**Minimum optical phonon frequency and transverse speed of sound of crystals of space group R-3m**

In the following table, 9 crystals of space group R-3m are compared by their minimum optical phonon frequency and transverse speed of sound. These values come from calculations with PET-OMAD-S in UPET. The column with the mean atomic mass follows from the formula alone and is not a calculated result.

| crystal | min. optical phonon at Γ (cm⁻¹) | transverse speed of sound (km/s) | mean atomic mass (u) |
|---|---|---|---|
| Ge2SeS | −85.7 | 2.582 | 64.07 |
| Ag5Pt3 | 81.0 | 1.892 | 140.57 |
| Pb8TeSeS6 | 21.8 | 1.786 | 128.53 |
| HgPbTe2 | 48.3 | 1.125 | 165.75 |
| NaAg4Sb2 | 39.3 | 1.340 | 99.71 |
| Zn4C3 | 51.6 | 1.944 | 42.51 |
| Zr3Hf4N7 | 67.1 | 3.620 | 77.55 |
| NaScO2 | 162.9 | 4.507 | 24.99 |
| BaHgO2 | 76.4 | 1.406 | 92.48 |

Of the crystals in the table, NaScO2 has the highest transverse speed of sound, at 4.507 km/s, and HgPbTe2 has the lowest transverse speed of sound, at 1.125 km/s. On the whole, the mean atomic mass tends to be lower where the transverse speed of sound is higher. Ag5Pt3 departs from this tendency: its transverse speed of sound is higher than that of NaAg4Sb2 (1.892 km/s against 1.340 km/s), yet its mean atomic mass is higher (140.57 u against 99.71 u).

Some of the phonon frequencies in the table are listed as negative numbers. These represent imaginary frequencies, and they show that the structure is not stable in the form given here.